## Calculated values of density of states near the Fermi level, net spin moment per atom and degree of spin polarisation near the Fermi level across crystals of space group P-6m2

We compute the density of states near the Fermi level, net spin moment per atom and degree of spin polarisation near the Fermi level of 12 crystals of space group P-6m2 with r2SCAN+rVV10, using VASP, and collect the results in the table below. Before computing these values, we optimize the structures with rev-vdW-DF2. We derive the mean atomic mass from each formula, independently of the calculations.

```
crystal	DOS within 0.2 eV of the Fermi level (states/eV per atom)	mean atomic mass (u)	net moment per atom (μB)	degree of spin polarisation (%)
VReTe2Se2	0.4	108	0.265	15.4
CrPI	0.6	70	1.000	100.0
VMoTe2Se2	0.1	93	0.167	91.8
VCoTe4	0.5	103	0.170	36.4
Fe2SeSO	0.9	48	1.308	44.6
VReSe2S2	0.4	77	0.229	7.7
TiMoTe2S2	0.7	77	0.028	33.0
VMoS4	0.1	46	0.160	51.5
NbVSe4	0.5	77	0.160	12.7
VReSe4	0.6	92	0.259	13.7
VPtTe2Se2	0.6	110	0.215	39.9
ReWSe4	0.4	114	0.166	86.1
```

No systematic connection between degree of spin polarisation near the Fermi level and density of states near the Fermi level appears in these data. With 100.0 %, CrPI reaches the highest degree of spin polarisation near the Fermi level of the set. VReSe2S2 marks the other end with 7.7 %.